Calculated volume per atom and band gap of crystals that contain sulfur

We report the volume per atom and band gap of 16 crystals that contain sulfur, calculated at the HSE06 level with the unnamed code.

| crystal | volume per atom (Å³) | band gap (eV) |
|---|---|---|
| LuS (rock salt) | 19.43 | 0.0 |
| HgS (rock salt) | 20.89 | 0.0 |
| PbS (CsCl type) | 23.82 | 0.0 |
| KCu4S3 (P4/mmm) | 17.71 | 0.0 |
| Lu4SeS3 (Pm-3m) | 20.15 | 0.0 |
| Lu2SeS (P4/mmm) | 20.85 | 0.0 |
| CaTiS3 (I4/mcm) | 20.00 | 0.6 |
| ZnS (rock salt) | 16.37 | 0.7 |
| PbS (rock salt) | 26.58 | 0.9 |
| CdHgS2 (R3m) | 25.72 | 1.1 |
| HfS2 (P4_2/nmc) | 20.30 | 1.5 |
| Ca2Ti2S3O3 (Fmm2) | 16.00 | 1.6 |
| Zn3HgS4 (P3m1) | 21.36 | 1.9 |
| KInP2S7 (C2) | 26.52 | 3.2 |
| Ca2Ti2SO5 (Fmm2) | 14.01 | 3.7 |
| MgS (NiAs type) | 17.60 | 4.5 |

We see no systematic dependence of volume per atom on band gap here.